Overview of Young's modulus and elastic constant C44 in crystals that contain nitrogen

For 9 crystals that contain nitrogen, we calculated the Young's modulus and elastic constant C44 with BLYP in SIESTA 5.4.2, and the results are collected below. The column for mean atomic mass is derived from the formula alone and is not a calculated result.

```
crystal	structure	mean atomic mass (u)	Young's modulus (GPa)	C44 (GPa)
TiN	rock salt	30.9	424	160.8
ZrN	rock salt	52.6	350	115.3
ScN	rock salt	29.5	347	162.8
Si3N4	P6_3/m	20.0	311	104.2
NbN	rock salt	53.5	280	67.3
AlB2PN2	P3m1	17.9	258	102.1
MgZrN2	P3m1	35.9	163	35.5
Mg3ZnN	Pm-3m	30.5	124	58.9
ScCu2IN2	I-4m2	54.5	77	19.7
```

Of all the entries, TiN comes out with the highest Young's modulus (424 GPa) and ScCu2IN2 with the lowest Young's modulus (77 GPa). A higher elastic constant C44 tends to go with a higher Young's modulus, although not in every case. This does not hold for ScN and TiN. The elastic constant C44 of ScN is higher (162.8 GPa against 160.8 GPa), but its Young's modulus of 347 GPa is lower than the 424 GPa of TiN.